Density, formation energy and volume per atom for crystals that contain silver

The table lists the density, formation energy and volume per atom of 7 crystals that contain silver, calculated with SevenNet-0 in SevenNet 0.13.0. The mean atomic mass is not a calculated result. It follows from the formula.

```
crystal     structure  density (g/cm³)  mean atomic mass (u)  formation energy (eV/atom)  volume per atom (Å³)
AgPt             R-3m           15.210                 151.5                       −0.03                 16.54
MgAg3      Cu3Au type            7.956                  87.0                       −0.16                 18.15
TlAgGe2O6         R-3            6.209                  55.4                       −1.09                 14.80
Ag3BO3            R32            6.495                  54.6                       −0.91                 13.97
Ag2SnF6         P-31m            5.083                  49.8                       −1.84                 16.28
Na2CuAgO4        Amm2            3.906                  35.2                       −0.84                 14.95
Li7AgO4            Cm            3.152                  18.4                       −1.54                  9.68
```

There is a general tendency for the volume per atom to be larger in crystals where the mean atomic mass is higher. TlAgGe2O6 and Ag2SnF6 break the pattern. TlAgGe2O6 has the higher mean atomic mass, 55.4 u to 49.8 u, but its volume per atom is smaller, 14.80 Å³ to 16.28 Å³. The 4 crystals that contain oxygen have a mean volume per atom of 13.35 Å³, the others one of 16.99 Å³.